In this experiment 11 crystals that contain strontium were calculated with PBE+U in VASP 6.6.1, and their formation energy and band gap on the k-point mesh are set out below. Zero stands for any gap under 0.1 eV.

```
crystal      structure  formation energy (eV/atom)  gap on the k-point mesh (eV)
BaSrNiO3          C2/c                       -2.33                           2.8
SrLaMn4O7         P2_1                       -2.48                           0.6
Sr2MnGa2O6        Cmce                       -2.58                           1.2
Sr4V2CO9          Imm2                       -2.73                           1.4
Sr2PrCr3O8      P4/mmm                       -2.78                           0.0
Sr3HfCr2O9        C2/m                       -3.00                           0.6
Sr6Gd2W3O18       R-3m                       -3.04                           3.1
Sr2MnP2O8         C2/m                       -3.06                           3.1
SrCrCoF7            C2                       -3.18                           3.1
Sr4Fe3F14        P-62m                       -3.50                           3.5
Sr4Mg3NiF16         Cm                       -3.84                           5.3
```

No crystal in the table exceeds BaSrNiO3 in formation energy (-2.33 eV/atom), and none falls below Sr4Mg3NiF16 (-3.84 eV/atom). On the whole, the formation energy is lower where the band gap on the k-point mesh is larger.

A departure from this is found for BaSrNiO3 and Sr2PrCr3O8. Although the band gap on the k-point mesh of BaSrNiO3 is larger (2.8 eV versus 0.0 eV), its formation energy is higher (-2.33 eV/atom versus -2.78 eV/atom). The same holds for Sr4V2CO9 relative to Sr3HfCr2O9. Its band gap on the k-point mesh is larger (1.4 eV against 0.6 eV), while its formation energy is higher (-2.73 eV/atom against -3.00 eV/atom). A mean formation energy of -3.51 eV/atom is found for the 3 crystals that contain fluorine, and of -2.75 eV/atom for the rest.